What follows is a table of 11 copper-doped crystals that contain oxygen. The change in volume per atom and distance to the site's neighbours in it were calculated at the r2SCAN level with the unnamed code.

| crystal | crystal structure | defect | change in volume (%) | mean distance to neighbours (Å) |
|---|---|---|---|---|
| BiFeO3 | R3c | Cu-doped, cell of 40 atoms | -1.0 | 2.030 |
| PbTiO3 | P4mm | Cu-doped, cell of 40 atoms | -0.4 | 1.955 |
| ZnAl2O4 | spinel | Cu-doped, cell of 56 atoms | 0.0 | 1.952 |
| GeO2 | rutile | Cu-doped, cell of 24 atoms | 0.8 | 1.912 |
| MgMoO4 | C2/m | Cu-doped, cell of 24 atoms | -0.7 | 2.084 |
| SrTiO3 | I4/mcm | Cu-doped, cell of 40 atoms | -0.6 | 1.945 |
| ZnMoO4 | P2/c | Cu-doped, cell of 24 atoms | -0.1 | 2.080 |
| LiTaO3 | R3c | Cu-doped, cell of 70 atoms | 0.5 | 2.396 |
| ZnCdO2 | P3m1 | Cu-doped, cell of 36 atoms | 0.0 | 2.013 |
| MgTa2O6 | P4_2/mnm | Cu-doped, cell of 36 atoms | 0.0 | 2.103 |
| CoPtO2 | R-3m | Cu-doped, cell of 28 atoms | -0.7 | 1.958 |

In this set, Cu-doped GeO2 has the largest change in volume per atom, 0.8 %, and Cu-doped BiFeO3 the smallest, -1.0 %. If you compare the change in volume per atom column with the distance to the site's neighbours column, there is no clear pattern between them in this set.